This entry collects formation energy, minimum direct gap and effective hole mass for 11 crystals of space group Cmmm. None of the values is measured: I calculated all of them in SIESTA 5.4.2 with WC.

| crystal | formation energy (eV/atom) | minimum direct gap (eV) | hole mass (mₑ) |
|---|---|---|---|
| InTl2Br3 | -0.9466 | 1.2 | 0.308 |
| ScTaO4 | -3.3936 | 2.5 | 2.015 |
| InTl2Cl3 | -1.0317 | 1.4 | 0.361 |
| YTaO4 | -3.3613 | 2.6 | 2.278 |
| Sr2Br2O | -2.6193 | 3.5 | 1.317 |
| Ba3Ti2PbO9 | -2.9048 | 1.5 | 1.330 |
| InTl2I3 | -0.7949 | 1.3 | 0.340 |
| Ba3Ti2SnO9 | -3.1075 | 2.4 | 1.194 |
| Na2YTe2F | -1.7067 | 1.2 | 0.690 |
| LaTaO4 | -3.1857 | 2.6 | 1.261 |
| SrZr2PbO6 | -3.1351 | 3.1 | 0.518 |

In the series InTl2Cl3 1.4 eV, InTl2Br3 1.2 eV, InTl2I3 1.3 eV a single element descends its group, and the minimum direct gap rises at some steps and falls at others. I see a general tendency for the formation energy to be lower in crystals whose minimum direct gap is larger. The tendency does not hold for Sr2Br2O and ScTaO4: with 3.5 eV the minimum direct gap of Sr2Br2O is larger than the 2.5 eV of ScTaO4, while the formation energy of Sr2Br2O, -2.6193 eV/atom, is higher than that of ScTaO4, -3.3936 eV/atom.